## Band gap and bulk modulus of crystals of two elements: calculated values

Listed below are 6 crystals of two elements with their band gap and bulk modulus. These are calculated values, obtained with r2SCAN+rVV10 in the unnamed plane-wave code. The column for mean atomic mass requires no calculation, since it follows from the formula.

| crystal | structure | band gap (eV) | mean atomic mass (u) | bulk modulus (GPa) |
|---|---|---|---|---|
| NaBr | rock salt | 4.99 | 51 | 24 |
| Li2Se | antifluorite | 3.40 | 31 | 36 |
| BaS3 | P-42_1m | 1.76 | 58 | 42 |
| Al4C3 | R-3m | 1.68 | 21 | 172 |
| CoSb3 | skutterudite | 0.48 | 106 | 96 |
| LuN | rock salt | 0.13 | 94 | 190 |

There is a general tendency for the bulk modulus to be lower where the band gap is larger. An exception can be seen in Al4C3, whose band gap (1.68 eV) is larger than that of CoSb3 (0.48 eV), while its bulk modulus (172 GPa) is higher than that of CoSb3 (96 GPa). The band gap is largest for NaBr and smallest for LuN, at 4.99 eV and 0.13 eV.